Debye temperature and elastic constant C33 of crystals of space group P3m1

Below you will find 10 crystals of space group P3m1, each with its Debye temperature and elastic constant C33 as calculated in CP2K with LDA.

```
crystal     elastic Debye temperature (K)  C33 (GPa)
YGaN2                               371.6     187.80
GaInP2                              354.4     168.99
Zn2CdS3                             304.1     141.92
Al2GaBiAs2                          288.3     126.07
Zn2CdSe3                            243.3     117.58
InSbAsN                             228.8     139.82
Zn2Hg2SeS3                          218.3     134.00
Zn2CdTe3                            205.7      93.81
Cd4TeSeS2                           188.2      89.90
Ca2BiCl                             163.7      52.35
```

As a rough guide, the crystals whose elastic constant C33 is higher are mostly also the ones whose Debye temperature is higher. Compare InSbAsN with Al2GaBiAs2: the elastic constant C33 is 139.82 GPa for InSbAsN and 126.07 GPa for Al2GaBiAs2, so InSbAsN has the higher elastic constant C33. Even so, its Debye temperature of 228.8 K is lower than the 288.3 K of Al2GaBiAs2. The Debye temperature ranges from 163.7 K for Ca2BiCl up to 371.6 K for YGaN2. Look at Zn2CdS3 304.1 K, Zn2CdSe3 243.3 K, Zn2CdTe3 205.7 K, where just one element goes down the periodic table within its group. The Debye temperature decreases throughout. If you separate out the 3 crystals that contain gallium, their mean Debye temperature is 338.1 K, compared with 221.7 K for the rest.

Calculations of this sort don't establish that each crystal can be made, and some of them exist only on paper.